**Maximum zone-centre phonon frequency without LO shift and mean nearest-neighbour distance computed for a set of crystals that contain zinc**

Calculations with PET-OMat-S in UPET 0.3.1 gave the maximum zone-centre phonon frequency without LO shift and mean nearest-neighbour distance of the 18 crystals that contain zinc listed here.

| crystal | max. phonon at Γ, no LO shift (cm⁻¹) | mean nearest-neighbour distance (Å) |
|---|---|---|
| La2ZnPd (P4/mmm) | 111.8 | 3.2131 |
| ZnCd2TeSe2 (Immm) | 132.5 | 2.8218 |
| ZnIn3Pt2 (R3m) | 155.1 | 2.7172 |
| Zn2Pb (cubic Laves) | 157.7 | 2.9858 |
| ZnPt3 (Cu3Au type) | 183.1 | 2.7772 |
| YZnSn (Imma) | 204.4 | 2.9609 |
| TiZn3 (Fm-3m) | 227.2 | 2.6895 |
| Zn3GaNi3As (Amm2) | 244.0 | 2.5472 |
| HfZn2 (cubic Laves) | 275.2 | 2.7470 |
| Zn3Cd3P4 (P-42m) | 290.9 | 2.5566 |
| Zn4Ni (Im-3m) | 291.0 | 2.3995 |
| Mg3Zn3As4 (P-42m) | 316.7 | 2.6142 |
| LiZnP (half-Heusler) | 360.7 | 2.4899 |
| ZnCdO2 (P3m1) | 511.0 | 2.0495 |
| Mg3Zn3In4N8 (C2) | 584.5 | 2.0634 |
| KNbZnWO6 (F-43m) | 683.0 | 2.1649 |
| Ba3Nb2ZnO9 (P-3m1) | 748.4 | 2.1972 |
| MnZnO3 (I4/mcm) | 794.8 | 1.9530 |

Of all entries, the mean nearest-neighbour distance of La2ZnPd was largest (3.2131 Å), and that of MnZnO3 was smallest (1.9530 Å). As a tendency, the mean nearest-neighbour distance was smaller for crystals with a higher maximum zone-centre phonon frequency without LO shift. YZnSn and ZnIn3Pt2 did not follow this tendency. YZnSn had the higher maximum zone-centre phonon frequency without LO shift of the two (204.4 cm⁻¹ against 155.1 cm⁻¹), but its mean nearest-neighbour distance of 2.9609 Å was larger than the 2.7172 Å of ZnIn3Pt2. Another exception was found for Ba3Nb2ZnO9 and ZnCdO2. The maximum zone-centre phonon frequency without LO shift of Ba3Nb2ZnO9, 748.4 cm⁻¹, was higher than that of ZnCdO2, 511.0 cm⁻¹, but the mean nearest-neighbour distance of Ba3Nb2ZnO9, 2.1972 Å, was larger than that of ZnCdO2, 2.0495 Å.